## Ionisation energy and electron affinity for a set of films with (110) faces

Calculations with r2SCAN+rVV10 in VASP have given us the ionisation energy and electron affinity of 15 films with (110) faces, which are set out in the table below. The structures used here were relaxed beforehand with PBE.

```
crystal       crystal structure                              film  ionisation energy (eV)  electron affinity (eV)
Sn2Cl(110)                    –  9 Å, H-capped, Cl at the surface                    6.44                   6.421
C(110)                  diamond                   3.8 Å, H-capped                    3.96                   0.793
Sn(110)                 diamond                   7.0 Å, H-capped                    4.84                   3.893
HfSnO4(110)                C2/m                            11.3 Å                    7.59                   4.751
SiO2(110)                C222_1                            13.2 Å                    6.77                   4.703
YScN2(110)               P4/mmm                             7.1 Å                    3.36                   2.819
TiC(110)            zinc blende                            11.7 Å                    3.70                   3.379
RbKAu2(110)             Heusler                             8.7 Å                    3.81                   2.762
AlAs(110)           zinc blende                             6.1 Å                    5.62                   5.059
B7As2P5(110)                  –           11 Å, As at the surface                    5.50                   4.909
BSb(110)            zinc blende                             7.5 Å                    4.95                   4.569
Si(110)                    Ia-3                  14.1 Å, H-capped                    4.42                   4.354
Sn2H(110)                     –   9 Å, H-capped, H at the surface                    4.71                   4.096
GeSn(110)           zinc blende                   6.6 Å, H-capped                    4.82                   3.715
AlP(110)            zinc blende                            15.6 Å                    6.01                   4.457
```

There is a general tendency for the electron affinity to be larger where the ionisation energy is higher, even if not every crystal follows it. Against this trend, SiO2(110) combines a higher ionisation energy than AlAs(110) (6.77 eV versus 5.62 eV) with an electron affinity that is smaller (4.703 eV versus 5.059 eV).